Calculated surface energy, band gap and mean nearest-neighbour distance are given below for 10 films with (001) faces that contain oxygen. All values were obtained with PBEsol using VASP 6.6.1.

| crystal | crystal structure | film | surface energy (J/m²) | band gap (eV) | mean nearest-neighbour distance (Å) |
|---|---|---|---|---|---|
| Ba2SnO4(001) | I4/mmm | 13.3 Å | 0.52 | 2.479 | 2.26 |
| CdO(001) | rock salt | 4.7 Å | 0.68 | 0.000 | 2.34 |
| MnWO4(001) | P2/c | 5.0 Å | 0.86 | 1.634 | 1.82 |
| In2O3(001) | C2/m | 19.8 Å | 0.88 | 0.742 | 2.12 |
| TaAlO4(001) | C2/m | 6.2 Å | 0.88 | 4.297 | 1.87 |
| MoO2(001) | P4_2/mnm | 6.3 Å | 1.05 | 0.000 | 1.86 |
| LaGaO3(001) | Pnma | 5.5 Å | 1.16 | 2.507 | 2.02 |
| VO2(001) | rutile | 7.0 Å | 1.44 | 0.000 | 1.82 |
| ZrSnO4(001) | I4_1/amd | 5.2 Å | 2.05 | 0.000 | 2.03 |
| SiO2(001) | C2/c | 13.7 Å | 2.20 | 1.984 | 1.59 |

Knowing the surface energy of a crystal in this set gives little indication of its band gap.